Calculations with r2SCAN in the unnamed code give the mean nearest-neighbour distance and birefringence of the 8 crystals of three elements listed in the table below.

\begin{tabular}{lrr}
\hline
crystal & mean nearest-neighbour distance (Å) & birefringence, extraordinary less ordinary index \\
\hline
Al3BP4 (P-43m) & 2.17 & 0.00 \\
LiSbO3 (R-3) & 1.99 & -0.19 \\
ZrZnO3 (R-3) & 2.04 & -0.14 \\
YCuO2 (P6\_3/mmc) & 1.93 & -0.16 \\
MgHfO3 (R-3) & 2.03 & -0.14 \\
RbMgF3 (cubic perovskite) & 2.20 & 0.00 \\
Li4Cl3F (Pm-3m) & 2.46 & 0.00 \\
Ca2CdO3 (P-3m1) & 2.37 & -0.03 \\
\hline
\end{tabular}

Of all the crystals in the table, Li4Cl3F has the largest mean nearest-neighbour distance, 2.46 Å, and YCuO2 the smallest, 1.93 Å. On the whole, the mean nearest-neighbour distance is larger where the birefringence is higher. This is a tendency, not a strict law. Compare Al3BP4 with Ca2CdO3. The birefringence is 0.00 for Al3BP4 and -0.03 for Ca2CdO3, so that of Al3BP4 is higher. Even so, the mean nearest-neighbour distance of Al3BP4, 2.17 Å, is smaller than that of Ca2CdO3, 2.37 Å.